### Table of lattice parameter a and formation energy for crystals of the Cu3Au type

The table below lists the lattice parameter a and formation energy of 9 crystals of the Cu3Au type, calculated with TM in VASP. The mean atomic mass is not a result of the calculations. It follows directly from the chemical formula.

| crystal | mean atomic mass (u) | a (Å) | formation energy (eV/atom) |
|---|---|---|---|
| FePd3 | 93.8 | 3.8390 | −0.092 |
| Pd3Sn | 109.5 | 3.9825 | −0.594 |
| AlPd3 | 86.6 | 3.8579 | −0.583 |
| TaRu3 | 121.0 | 3.8718 | −0.179 |
| Pd3Ru | 105.1 | 3.8603 | 0.204 |
| TaPt3 | 191.5 | 3.9559 | −0.523 |
| TaIr3 | 189.4 | 3.8891 | −0.684 |
| HfPd3 | 124.4 | 3.9622 | −0.851 |
| TaRh3 | 122.4 | 3.8642 | −0.605 |

A higher mean atomic mass mostly goes with a larger lattice parameter a in this table. An exception: TaIr3 has a higher mean atomic mass than Pd3Sn (189.4 u and 109.5 u), but the lattice parameter a of TaIr3, 3.8891 Å, is smaller than that of Pd3Sn, 3.9825 Å. At one end of the lattice parameter a range stands Pd3Sn with 3.9825 Å. At the other end stands FePd3 with 3.8390 Å.